The table lists formation energy and volume per atom for 10 crystals that contain silicon. All values were calculated with PBE in Quantum ESPRESSO.

```
crystal	structure	formation energy (eV/atom)	volume per atom (Å³)
TiSi2Ge4Sn	P222_1	0.2014	24.51
PdRuSi4	R-3m	-0.2662	15.68
VCo4Mo3Si4	P-43m	-0.2774	13.98
ZrHfTi3W3Si8	Pmm2	-0.3111	15.72
Ni3RuSi8	P4/mmm	-0.3534	13.81
CoNi2Ru2Si10	Imm2	-0.3610	13.94
Nb3Si	Pm-3n	-0.3758	16.68
Pt2SiGe	P2_1/c	-0.5676	16.07
ZrSiSe4	Cmmm	-0.6310	24.03
LaSi2	P6/mmm	-0.6317	21.67
```

We find no clear trend of the volume per atom with the formation energy in this set. Averaged over the 3 crystals that contain ruthenium, the volume per atom is 14.48 Å³. Over the remaining crystals it is 18.95 Å³. The largest volume per atom is found for TiSi2Ge4Sn, with 24.51 Å³. The smallest is found for Ni3RuSi8, with 13.81 Å³.

With PBE, volumes tend to be slightly too large. This makes the densities slightly too low.